The minimum optical phonon frequency and maximum zone-centre phonon frequency without LO shift of 15 crystals of space group Imm2 are given in the table below. None of these values is measured: each was calculated with MACE-MPA-0 in MACE.

```
crystal      min. optical phonon at Γ (cm⁻¹)  max. phonon at Γ, no LO shift (cm⁻¹)
Ba3In2Te3O3                             −122                                548.32
Ba3In2Se3O3                             −119                                573.08
ScGa2InS6                               −102                                376.37
HfTi2VO8                                 −99                                754.14
Sr2PtS2O2                                −88                                583.63
NbSi4SnC4                                −78                                737.23
Sr2IrS2O2                                −72                                578.14
TiSnPb2O6                                −42                                720.79
SrSn6N8                                  −39                                729.22
BaMnPbSb                                  14                                162.95
AlGa4As5                                  58                                332.12
GaIn2P3                                   74                                331.68
AlB2Sb3                                   79                                438.28
YSc2In2N5                                 89                                559.57
Hf3Ti2Nb2C7                              100                                664.58
```

HfTi2VO8 comes out with the highest maximum zone-centre phonon frequency without LO shift in the table, 754.14 cm⁻¹, whilst BaMnPbSb has the lowest maximum zone-centre phonon frequency without LO shift, 162.95 cm⁻¹. In this table there is no clear relationship between the minimum optical phonon frequency and the maximum zone-centre phonon frequency without LO shift. The 3 crystals that contain gallium have a mean maximum zone-centre phonon frequency without LO shift of 346.72 cm⁻¹, whereas the others have a mean of 587.49 cm⁻¹. It should be pointed out that the negative frequencies in the table are imaginary frequencies written with a minus sign. Their presence means the structure is not stable as it stands.